Using UPET at the PET-OMat-S level, I obtained the elastic constant C13, volume per atom and elastic constant C11 for 9 crystals of space group P3m1 that contain nitrogen, as tabulated below. The mean atomic mass is taken from the formula of each crystal and does not come from the computations.

| crystal | C13 (GPa) | volume per atom (Å³) | C11 (GPa) | mean atomic mass (u) |
|---|---|---|---|---|
| HfCdSbN | 45 | 25.13 | 47.5 | 107 |
| W3MoN4 | 197 | 11.90 | 367.4 | 88 |
| GaIn2As2N | 39 | 22.80 | 102.2 | 77 |
| AlIn2SbN2 | 20 | 18.87 | 140.2 | 68 |
| NiSnN2 | 98 | 13.06 | 233.2 | 51 |
| TiNbN2 | 192 | 12.83 | 235.9 | 42 |
| AlGa2P2N | 45 | 17.63 | 153.7 | 40 |
| Al3Ga3SbN5 | 27 | 13.66 | 244.6 | 40 |
| Ga2B2PN3 | 73 | 10.40 | 199.5 | 29 |

Of all entries, W3MoN4 has the highest elastic constant C11 (367.4 GPa) and HfCdSbN the lowest (47.5 GPa). I observe a tendency for the elastic constant C11 to decrease as the volume per atom increases, with some exceptions. An exception is found for Al3Ga3SbN5 and Ga2B2PN3: the volume per atom of Al3Ga3SbN5 is larger (13.66 Å³ against 10.40 Å³), yet its elastic constant C11 is higher (244.6 GPa against 199.5 GPa).